Crystals of three elements: computed bulk modulus and mean nearest-neighbour distance

For 12 crystals of three elements, bulk modulus and mean nearest-neighbour distance were calculated with PET-OMat-S in UPET. The table sums up what came out.

| crystal | structure | bulk modulus (GPa) | mean nearest-neighbour distance (Å) |
|---|---|---|---|
| Ru6WMo | P-6m2 | 257.38 | 2.691 |
| TaCo2Mo | Cmmm | 227.11 | 2.656 |
| TaSbO5 | Pm | 176.29 | 1.937 |
| TiTaSi2 | Pmc2_1 | 174.07 | 2.497 |
| NbAlC2 | P6_3mc | 152.11 | 2.037 |
| NbCr2Ga | Ama2 | 148.03 | 2.457 |
| ZrTiSi2 | Pmc2_1 | 140.25 | 2.547 |
| Ru3OsSb8 | C2/m | 117.65 | 2.654 |
| ZrTiSi2 | Pmmm | 114.68 | 2.697 |
| TiSiO4 | F-43m | 111.93 | 1.663 |
| NiPdSn2 | Pmn2_1 | 98.37 | 2.623 |
| Al4SbAs3 | Pm-3m | 73.12 | 2.721 |

Knowing the mean nearest-neighbour distance of a crystal here tells you little about its bulk modulus. Ru6WMo and Ru3OsSb8 have nearly the same mean nearest-neighbour distance (2.691 Å and 2.654 Å), but their values for bulk modulus differ clearly: 257.38 GPa against 117.65 GPa.